### Calculated minimum direct gaps for crystals that contain selenium

For 13 crystals that contain selenium, the table gives the minimum direct gaps as calculated in Elk 10.4.9 at the PBEsol level. The crystal structures were relaxed with PBE before these calculations. The column for mean atomic mass comes from the formula, not from the calculations.

```
crystal,structure,mean atomic mass (u),minimum direct gap (eV)
PbSe,rock salt,143.1,0.342
Cd5Te3Se2,I-4m2,110.3,0.316
ZrHfSe4,Pmmn,97.6,0.200
CdSe,wurtzite,95.7,0.411
Zn3Te2Se,P3m1,88.4,0.452
ZnCdSe2,R3m,83.9,0.481
MgZnSe2,P3m1,61.9,1.444
Zn2SeS,P-4m2,60.4,1.350
Li2CdSiSe4,I-4,58.8,2.287
Y2SeO2,P-3m1,57.8,2.331
MgGeSeS,R3m,52.0,1.080
MgSe,zinc blende,51.6,2.395
Mg2SeS,P3m1,39.9,2.623
```

Crystals with a higher mean atomic mass mostly have a smaller minimum direct gap. The tendency does not hold for PbSe and ZrHfSe4. Although PbSe has a higher mean atomic mass (143.1 u against 97.6 u), its minimum direct gap of 0.342 eV is larger than the 0.200 eV of ZrHfSe4. The mean minimum direct gap is 1.885 eV among the 4 crystals that contain magnesium and 0.908 eV among the rest. With a mean atomic mass of 52.0 u for MgGeSeS and 51.6 u for MgSe, the two are close, yet their minimum direct gaps differ: 1.080 eV against 2.395 eV.